The table below lists the surface energy and density of states near the Fermi level of 8 films with (001) faces, calculated with PBEsol in FLEUR MaX-R8.1.

```
crystal     crystal structure    film  surface energy (J/m²)  DOS within 0.2 eV of the Fermi level (states/eV per atom)
YP(001)             rock salt  22.4 Å                    0.8                                                      0.106
YBi(001)            rock salt  12.5 Å                    0.6                                                      0.142
HfC(001)            rock salt  11.6 Å                    2.0                                                      0.149
Ag(001)                   fcc  16.2 Å                    1.1                                                      0.262
In(001)                I4/mmm   4.5 Å                    0.6                                                      0.696
TiSi(001)                Pnma   9.9 Å                    2.7                                                      0.841
NbPt2(001)               Immm  12.7 Å                    2.6                                                      0.880
Fe2Si(001)             I4/mmm   4.4 Å                    3.2                                                      1.087
```

In most cases, the crystal with the higher density of states near the Fermi level also has the higher surface energy. An example that does not fit is In(001), whose density of states near the Fermi level (0.696 states/eV per atom) is higher than that of HfC(001) (0.149 states/eV per atom), although its surface energy (0.6 J/m²) is lower than that of HfC(001) (2.0 J/m²).